# Work function and density of states near the Fermi level of films with (11-20) faces

Here we look at 13 films with (11-20) faces. Their work function and density of states near the Fermi level, given in the table, come from calculations with PBE carried out in CP2K. We start from structures that had already been relaxed with PBEsol.

```
crystal,crystal structure,film,work function (eV),DOS within 0.2 eV of the Fermi level (states/eV per atom)
PtIr(11-20),R-3m,6.9 Å,5.1,1.63
BaZrPI(11-20),R3m,4.1 Å,2.4,1.12
TiW2(11-20),CdI2 type,8.9 Å,4.6,1.06
Nb4C3(11-20),R3m,4.7 Å,3.8,0.65
TaC(11-20),WC type,10.6 Å,4.1,0.59
TaGe2Sb(11-20),R3m,5.5 Å,4.4,0.57
WN(11-20),WC type,10.0 Å,4.5,0.47
Zr2CN(11-20),R-3m,4.9 Å,3.3,0.41
HfTiCN(11-20),R3m,4.7 Å,3.5,0.35
NbSiC2(11-20),R3m,9.6 Å,3.9,0.31
Si3C(11-20),R3m,9.9 Å,4.7,0.29
Cd2SnTeSe2(11-20),P3m1,6.3 Å,4.6,0.28
SiGeC(11-20),P3m1,6.6 Å,4.3,0.21
```

The work function is largest for PtIr(11-20), at 5.1 eV, and smallest for BaZrPI(11-20), at 2.4 eV. Sorting the crystals by work function leaves the density of states near the Fermi level scattered, so within this table the two are not clearly related.